All values in the table come from MACE-MPA-0 calculations in MACE, and they cover the volume per atom and elastic constant C12 of 9 crystals of 5 elements.

<table>
<tr><th>crystal</th><th>structure</th><th>volume per atom (Å³)</th><th>C12 (GPa)</th></tr>
<tr><td>Cs2K3NaTeO2</td><td>P-4m2</td><td>36.076</td><td>7</td></tr>
<tr><td>BaSrVSnO6</td><td>P3m1</td><td>15.621</td><td>35</td></tr>
<tr><td>LiCdAgSiS4</td><td>I-4</td><td>22.007</td><td>42</td></tr>
<tr><td>Na2Li2Ta3NbO12</td><td>R3</td><td>11.767</td><td>46</td></tr>
<tr><td>Lu4CoNiPt2Sb4</td><td>R3m</td><td>21.681</td><td>75</td></tr>
<tr><td>BaSrHfRuO6</td><td>F-43m</td><td>13.730</td><td>102</td></tr>
<tr><td>YAlGaBiO6</td><td>R3</td><td>11.602</td><td>134</td></tr>
<tr><td>YAlGaInO6</td><td>R3</td><td>11.118</td><td>141</td></tr>
<tr><td>ZrHfTiSiO8</td><td>I-4</td><td>10.600</td><td>206</td></tr>
</table>

The highest elastic constant C12 belongs to ZrHfTiSiO8 (206 GPa), while Cs2K3NaTeO2 has the lowest (7 GPa). Where the elastic constant C12 is higher, the volume per atom tends to be smaller. Compare LiCdAgSiS4 with BaSrVSnO6. The elastic constant C12 of LiCdAgSiS4 is higher (42 GPa against 35 GPa), and still its volume per atom of 22.007 Å³ is larger than that of BaSrVSnO6, which is 15.621 Å³.